Listed below are 8 crystals that contain hydrogen with their formation energy and mean nearest-neighbour distance, as computed with PET-MAD-S 1.6 in UPET 0.3.1. Unlike the other columns, the mean atomic mass is obtained directly from the formula and not from the calculations.

```
crystal    structure  formation energy (eV/atom)  mean atomic mass (u)  mean nearest-neighbour distance (Å)
SrAgHSe       P4/nmm                       -0.94                 68.87                                 2.65
YZrHCl           R3m                       -0.92                 54.15                                 2.44
BaGaGeH         P3m1                       -0.62                 70.17                                 2.15
Sr2ZnH6       I4/mmm                       -0.44                 27.41                                 2.06
Rb3NaH4         Fmm2                       -0.20                 35.43                                 2.59
ZrZnH6          R-3m                        0.01                 20.33                                 1.85
ZnPb2H6       I4/mmm                        0.37                 53.98                                 2.05
ZnAg2SnH8       P3m1                        0.49                 33.99                                 1.70
```

- The highest and lowest values of the formation energy are those of ZnAg2SnH8 (0.49 eV/atom) and SrAgHSe (-0.94 eV/atom).
- Where the formation energy is higher, the mean nearest-neighbour distance is mostly smaller.
- Rb3NaH4 departs from this tendency: its formation energy is higher than that of BaGaGeH (-0.20 eV/atom against -0.62 eV/atom), yet its mean nearest-neighbour distance is larger (2.59 Å against 2.15 Å).
- For the 4 crystals that contain zinc, the formation energy averages 0.11 eV/atom. The remaining crystals average -0.67 eV/atom.